## Shear modulus, mean nearest-neighbour distance and longitudinal speed of sound of crystals of space group P31m

For 11 crystals of space group P31m, the shear modulus, mean nearest-neighbour distance and longitudinal speed of sound given here were calculated with MACE-MPA-0, using MACE 0.3.16.

| crystal | shear modulus (GPa) | mean nearest-neighbour distance (Å) | longitudinal speed of sound (km/s) |
|---|---|---|---|
| Zn2Be3CdTe3Se3 | 28.52 | 2.391 | 4.35 |
| Si3GePb2C6 | 80.91 | 1.989 | 6.66 |
| Si9GeSn2 | 38.33 | 2.418 | 6.13 |
| Si5SnC6 | 135.38 | 1.921 | 9.64 |
| Zn6Cd6TeSe2S9 | 19.86 | 2.439 | 4.15 |
| SiSn5C6 | 59.85 | 2.072 | 5.94 |
| Zn3Be3Te2Se3S | 30.43 | 2.329 | 4.64 |
| B6AsP2N3 | 91.81 | 1.707 | 9.44 |
| Sc2AlGa3P6 | 24.98 | 2.411 | 5.76 |
| Al3B3SbP2N3 | 55.02 | 1.793 | 6.87 |
| Al3Ga2InN6 | 97.49 | 1.935 | 7.79 |

The longitudinal speed of sound is highest for Si5SnC6 and lowest for Zn6Cd6TeSe2S9, with values of 9.64 km/s and 4.15 km/s. Taken as a whole, the table shows a tendency for the longitudinal speed of sound to be higher in crystals whose shear modulus is higher. For Zn2Be3CdTe3Se3 (shear modulus 28.52 GPa, longitudinal speed of sound 4.35 km/s) and Sc2AlGa3P6 (shear modulus 24.98 GPa, longitudinal speed of sound 5.76 km/s), the tendency fails: the higher shear modulus belongs to Zn2Be3CdTe3Se3, yet its longitudinal speed of sound is lower. The 3 crystals that contain selenium have a mean longitudinal speed of sound of 4.38 km/s, and the others one of 7.28 km/s.